The table below lists the volume per atom, formation energy, maximum zone-centre phonon frequency without LO shift and minimum optical phonon frequency of 7 crystals of space group P6/mmm that contain ruthenium, as calculated with MACE-MPA-0 in MACE.

```
crystal,volume per atom (Å³),formation energy (eV/atom),"max. phonon at Γ, no LO shift (cm⁻¹)",min. optical phonon at Γ (cm⁻¹)
LuRu5,16.637,0.1305,264,-58
LaGdRu6Sn4,19.958,-0.1535,267,-77
CoRuSn2,18.475,-0.0080,249,-73
ZrRu6Si6,14.424,-0.4296,382,-174
SrEuAl6Ru4,18.184,-0.4145,325,-57
GdRu3Si2,16.459,-0.6758,393,56
LaRu3Si2,16.970,-0.6636,377,63
```

A larger volume per atom is generally accompanied by a lower maximum zone-centre phonon frequency without LO shift in this table. The tendency does not hold in every case. Compare SrEuAl6Ru4 and LuRu5: the former has the larger volume per atom (18.184 Å³ against 16.637 Å³), but its maximum zone-centre phonon frequency without LO shift is higher (325 cm⁻¹ against 264 cm⁻¹). Among these crystals, LaGdRu6Sn4 has the largest volume per atom and ZrRu6Si6 the smallest.

In the table above, a negative frequency denotes an imaginary frequency. Its presence indicates that the structure is not stable in this form.